**A table of static permittivity and mean nearest-neighbour distance for crystals that contain selenium**

We calculated the static permittivity and mean nearest-neighbour distance of 13 crystals that contain selenium using r2SCAN as implemented in the unnamed code. The table below collects the values.

| crystal | structure | static relative permittivity | mean nearest-neighbour distance (Å) |
|---|---|---|---|
| CaSe | rock salt | 11 | 2.967 |
| NaYSe2 | R-3m | 13 | 2.911 |
| La2HSe2F | P-6m2 | 16 | 2.655 |
| Na3SbSe3S | R3m | 14 | 2.595 |
| In2Se3 | Cc | 13 | 2.588 |
| Na3SbSeS3 | R3m | 13 | 2.577 |
| ZrSe2 | I-42d | 8 | 2.539 |
| LiGaSe2 | I-42d | 8 | 2.447 |
| Sr2Cu2SeSF2 | P4mm | 12 | 2.444 |
| AlGaCdSe4 | I-4 | 9 | 2.442 |
| ZnBeSe2 | R3m | 9 | 2.290 |
| CaCu2SiSeS3 | Cm | 11 | 2.264 |
| CuAg2Se3C3N3 | Cm | 6 | 1.563 |

Among these crystals, CaSe had the largest mean nearest-neighbour distance, at 2.967 Å, and CuAg2Se3C3N3 the smallest, at 1.563 Å. Crystals with a larger mean nearest-neighbour distance mostly had a higher static permittivity as well. The tendency did not hold for ZrSe2 and CaCu2SiSeS3. Although ZrSe2 had the larger mean nearest-neighbour distance, 2.539 Å against 2.264 Å, its static permittivity was lower (8 against 11).